# Results for point defects in crystals that contain selenium: maximum gap near the Fermi level and maximum shift of a host atom

For 12 point defects in crystals that contain selenium, we calculated maximum gap near the Fermi level and maximum shift of a host atom with PBE as implemented in Quantum ESPRESSO, and the results are collected below.

```
crystal    crystal structure                                                                    defect  max. gap near the Fermi level (eV)  max. shift of a host atom (Å)
Pb4Te2SeS               C2/m                                        S-on-Se antisite, cell of 32 atoms                                0.64                            0.1
La2Se2S                P-6m2                                        S-on-Se antisite, cell of 35 atoms                                1.31                            0.4
Cd2SeS                    Cm                                         Cu interstitial, cell of 25 atoms                                0.39                            0.2
Ge4TeSe2S                R3m                                         Te interstitial, cell of 33 atoms                                0.37                            2.9
Cd8TeSe7                  Cm                                Cd vacancy (site 7 of 8), cell of 31 atoms                                0.58                            0.2
Cd4Te2SeS               P3m1                               Cd vacancy (next to 4 Te), cell of 31 atoms                                0.25                            0.3
ZnCdTeSe                  Cm  Zn vacancy, +2.25% biaxial strain in the (11-20) plane, cell of 31 atoms                                0.51                            0.2
Cd6Se5S                   Cm                                Se vacancy (site 2 of 5), cell of 23 atoms                                0.83                            0.9
Mg2SeS                   R3m                       Mg vacancy (next to 3 S and 1 Se), cell of 31 atoms                                2.38                            0.3
Pd2TeSe3                P2_1                               Pd vacancy (next to 4 Se), cell of 23 atoms                                0.25                            0.4
GeSe                     R3m                                          O interstitial, cell of 33 atoms                                0.51                            0.8
ZnCdSeS                 Pmm2                                         Cd interstitial, cell of 33 atoms                                0.76                            0.3
```

Knowing the maximum shift of a host atom of a crystal here tells you little about its maximum gap near the Fermi level. Among the crystals that contain tellurium, 6 in number, the mean maximum gap near the Fermi level is 0.43 eV. For the other crystals it is 1.03 eV.